Calculated volume per atom and minimum direct gap of elemental crystals

For 7 elemental crystals, the volume per atom and minimum direct gap were calculated with AM05, using VASP, and are collected in the table.

| crystal | structure | volume per atom (Å³) | minimum direct gap (eV) |
|---|---|---|---|
| C | diamond | 5.6 | 5.55 |
| C | P6_3/mmc | 5.6 | 5.24 |
| C | R-3 | 5.5 | 4.72 |
| Si | diamond | 20.1 | 2.50 |
| B | R-3m | 7.1 | 1.67 |
| Si | P6_3/mmc | 20.1 | 1.24 |
| Ge | P4_32_12 | 20.7 | 0.40 |

Where the volume per atom is larger, the minimum direct gap is usually smaller. An exception is seen for C (diamond) and C (R-3): C (diamond) has the larger volume per atom of the two (5.6 Å³ against 5.5 Å³), yet its minimum direct gap is larger (5.55 eV against 4.72 eV). Ge shows the largest volume per atom of the table and C (R-3) the smallest.